Results for phosphorus-doped crystals: gap between filled and empty levels and maximum atomic spin moment

The table below lists gap between filled and empty levels and maximum atomic spin moment for 8 phosphorus-doped crystals. All values were calculated at the HSE06 level with the unnamed plane-wave code. Structures were taken from a prior relaxation with r2SCAN.

| crystal | crystal structure | defect | gap between filled and empty levels (eV) | max. spin moment of an atom (μB) |
|---|---|---|---|---|
| MgZnO2 | P3m1 | P-doped, cell of 36 atoms | 0.00 | 0.331 |
| CuPb2TeO6 | I4/m | P-doped, cell of 50 atoms | 0.95 | 0.757 |
| MnCdSe2 | Cm | P-doped, cell of 32 atoms | 0.45 | 4.395 |
| Ga2Ag2TeS3 | C2 | P-doped, cell of 32 atoms | 0.00 | 0.268 |
| Ag3SeNO3 | R3c | P-doped, cell of 32 atoms | 0.00 | 0.296 |
| Ga2Ag2Te3S | C2 | P-doped, cell of 32 atoms | 0.42 | 0.308 |
| Ba3In2SeO5 | P4/mmm | P-doped, cell of 44 atoms | 0.00 | 0.751 |
| InGaZnO4 | R3m | P-doped, cell of 28 atoms | 0.00 | 0.298 |

The largest maximum atomic spin moment in the table belongs to P-doped MnCdSe2 (4.395 μB), the smallest to P-doped Ga2Ag2TeS3 (0.268 μB). The maximum atomic spin moment and the gap between filled and empty levels broadly rise together: a larger maximum atomic spin moment usually comes with a larger gap between filled and empty levels. P-doped Ba3In2SeO5 and P-doped Ga2Ag2Te3S do not follow this tendency. P-doped Ba3In2SeO5 has the larger maximum atomic spin moment (0.751 μB against 0.308 μB), but its gap between filled and empty levels (0.00 eV) is smaller than that of P-doped Ga2Ag2Te3S (0.42 eV). A similar maximum atomic spin moment does not imply a similar gap between filled and empty levels: P-doped CuPb2TeO6 and P-doped Ba3In2SeO5 have maximum atomic spin moments of 0.757 μB and 0.751 μB, but gaps between filled and empty levels of 0.95 eV and 0.00 eV.